Table of formation energy and volume per atom for crystals that contain zirconium

Calculated values of the formation energy and volume per atom follow for 11 crystals that contain zirconium. The method is PET-MAD-S 1.6, and the program is UPET.

```
crystal     structure  formation energy (eV/atom)  volume per atom (Å³)
ZrAg           P4/nmm                      -0.127                 20.12
ZrVSnC           Pmm2                       0.588                 19.03
ZrGe             Pnma                      -0.881                 18.92
ZrP          P6_3/mmc                      -1.568                 18.65
ZrMoSi2          R-3m                      -0.276                 17.35
ZrTi2NbSi4       Pmmm                      -0.457                 15.75
ZrCuSi2        P4/nmm                      -0.551                 15.49
ZrRuP            Pnma                      -1.239                 15.31
ZrTiN          Pmn2_1                      -1.395                 14.20
Zr3HfN4        P4/mmm                      -1.964                 12.03
ZrTi3N4        P4/mmm                      -1.936                 10.31
```

In the table, ZrVSnC has the highest formation energy, at 0.588 eV/atom, and Zr3HfN4 has the lowest formation energy, at -1.964 eV/atom. A higher formation energy generally goes with a larger volume per atom. An exception: ZrCuSi2, with a higher formation energy than ZrP (-0.551 eV/atom against -1.568 eV/atom), has a volume per atom of 15.49 Å³, which is smaller than the 18.65 Å³ of ZrP. The 3 crystals that contain nitrogen have a mean formation energy of -1.765 eV/atom. The others have a mean of -0.564 eV/atom.